The table below lists the transverse speed of sound, Poisson's ratio and Young's modulus of 11 crystals that contain titanium. All values were calculated with MACE-MPA-0 in MACE. Whether each of these crystals can be made is not settled by calculations of this type, and some have so far been described only on paper.

| crystal | structure | transverse speed of sound (km/s) | Poisson's ratio | Young's modulus (GPa) |
|---|---|---|---|---|
| TiTaNbC3 | I4mm | 4.8 | 0.235 | 514.4 |
| TiAlO3 | R3c | 4.4 | 0.319 | 214.1 |
| Ti3MoSi2 | Fmm2 | 4.1 | 0.286 | 239.7 |
| ZrTi3Si3Ge | Pm | 4.0 | 0.258 | 211.3 |
| ZrTi2N2O | I4mm | 3.8 | 0.347 | 230.6 |
| TiAlWC | P6_3mc | 3.8 | 0.263 | 303.1 |
| HfTiMoN3 | Pm | 3.3 | 0.317 | 266.4 |
| TiCo3Ir3Mo | P-4m2 | 3.2 | 0.276 | 362.6 |
| La2ZrTiO7 | Cmc2_1 | 2.8 | 0.330 | 117.9 |
| TiSbO3 | R3m | 2.6 | 0.338 | 92.5 |
| TiAl2Co | R3m | 2.0 | 0.420 | 52.6 |

As a rule, though with some deviations, the crystals whose Poisson's ratio is higher are those whose Young's modulus is lower. One deviation concerns HfTiMoN3 and ZrTi3Si3Ge. The Poisson's ratio is higher for HfTiMoN3, at 0.317 against 0.258, but the Young's modulus of HfTiMoN3, 266.4 GPa, is higher than that of ZrTi3Si3Ge, 211.3 GPa. The Young's modulus ranges from 52.6 GPa for TiAl2Co to 514.4 GPa for TiTaNbC3.